# Computed ionisation energy, electron affinity and minimum direct gap for a set of films with (001) faces

Calculations with HSE06@PBE in GPAW gave the ionisation energy, electron affinity and minimum direct gap of 12 films with (001) faces, which the table reports. The structures used here come from a prior relaxation with r2SCAN.

```
crystal       crystal structure                     film  ionisation energy (eV)  electron affinity (eV)  minimum direct gap (eV)
NaBiF6(001)               Fm-3m                    8.6 Å                  11.915                   6.504                    5.412
GeSnO4(001)              I4_1/a                    8.0 Å                   9.208                   6.221                    3.056
CsAg2I3(001)                  –  12 Å, Ag at the surface                   7.122                   5.271                    1.890
Ag4WO4(001)              I4/mmm                    7.3 Å                   5.431                   4.722                    0.744
SiGeO4(001)                  C2                   12.7 Å                   9.427                   4.380                    5.062
HfSe2(001)               P2_1/c                    6.6 Å                   6.595                   4.320                    2.279
PbS(001)              rock salt                   14.8 Å                   4.612                   3.385                    1.227
ZnS(001)               P4_2/mnm                   15.2 Å                   6.848                   3.315                    3.534
YN(001)               rock salt                    7.4 Å                   3.888                   2.401                    1.487
CaI2(001)                  Pnnm                    9.1 Å                   6.874                   2.082                    4.804
MgHf2O5(001)               Cmcm                   15.5 Å                   6.661                   1.461                    5.426
NaCl(001)             rock salt                   11.2 Å                   7.728                   1.347                    6.381
```

NaBiF6(001) shows the highest ionisation energy in the table, 11.915 eV. The lowest ionisation energy, 3.888 eV, belongs to YN(001). Crystals with a higher ionisation energy tend to have a larger minimum direct gap. Compared with MgHf2O5(001), GeSnO4(001) has a higher ionisation energy (9.208 eV against 6.661 eV) but a minimum direct gap that is smaller (3.056 eV against 5.426 eV). This pair runs against the tendency. The ionisation energy of HfSe2(001), 6.595 eV, is close to that of MgHf2O5(001), 6.661 eV. Their minimum direct gaps differ clearly: 2.279 eV against 5.426 eV.